This table lists 12 point defects in crystals that contain aluminium together with their defect formation energy, outward shift of the neighbours and maximum shift of a host atom, each computed with SevenNet-0 as implemented in SevenNet 0.13.0.

```
crystal      crystal structure                                               defect  defect formation energy (eV)  mean outward shift of neighbours (Å)  max. shift of a host atom (Å)
Al2GaAs3                    Cc                         Ga vacancy, cell of 35 atoms                         2.145                                -0.257                            0.3
Al2Ru                   P4/mmm                         Al vacancy, cell of 23 atoms                         1.533                                -0.059                            0.2
AlCoCu                    P3m1                  Co-on-Al antisite, cell of 27 atoms                        -0.073                                -0.033                            0.1
Al3Ga2As2P3               Imm2    Ga-on-Al antisite (site 2 of 2), cell of 30 atoms                         0.350                                 0.011                            0.0
AlIn2N3                     Cm           In vacancy (site 3 of 4), cell of 35 atoms                         5.390                                 0.029                            0.2
AlGaIn2O6                P-6m2  O vacancy (next to 1 Ga and 3 In), cell of 39 atoms                         4.422                                 0.060                            0.3
Al8SbAs7                    Pm    Al-on-As antisite (site 6 of 7), cell of 32 atoms                         2.289                                 0.084                            0.1
Sc3AlIn3N7                  Cm           Sc vacancy (site 2 of 3), cell of 27 atoms                         6.451                                 0.149                            0.2
TaNbAl2O8                   Cm            O vacancy (site 4 of 8), cell of 35 atoms                         5.698                                 0.161                            0.2
AlGaO3                     R32                         Al vacancy, cell of 39 atoms                        11.464                                 0.184                            0.2
Ti2AlCuO6                   R3                         Al vacancy, cell of 39 atoms                         5.218                                 0.209                            0.4
Mg3Al2O6                   R3m           Mg vacancy (site 2 of 3), cell of 43 atoms                         7.629                                 0.241                            0.3
```

The defect formation energy is highest for the Al vacancy in AlGaO3, at 11.464 eV, and lowest for the Co-on-Al antisite in AlCoCu, at -0.073 eV. A higher defect formation energy is, for the most part, accompanied by a larger outward shift of the neighbours. One exception is the Sc vacancy in Sc3AlIn3N7 relative to the Al vacancy in Ti2AlCuO6. The defect formation energy is 6.451 eV for the Sc vacancy in Sc3AlIn3N7 and 5.218 eV for the Al vacancy in Ti2AlCuO6, but the outward shift of the neighbours of the Sc vacancy in Sc3AlIn3N7, 0.149 Å, is smaller than the 0.209 Å of the Al vacancy in Ti2AlCuO6. The tendency is broken too by the Ga vacancy in Al2GaAs3 relative to the Co-on-Al antisite in AlCoCu: despite the higher defect formation energy of the Ga vacancy in Al2GaAs3 (2.145 eV, against -0.073 eV for the Co-on-Al antisite in AlCoCu), the outward shift of the neighbours of the Ga vacancy in Al2GaAs3 (-0.257 Å) is smaller than that of the Co-on-Al antisite in AlCoCu (-0.033 Å).

The defects considered are neutral, with formation energies referenced to exchange of atoms with the elemental phases.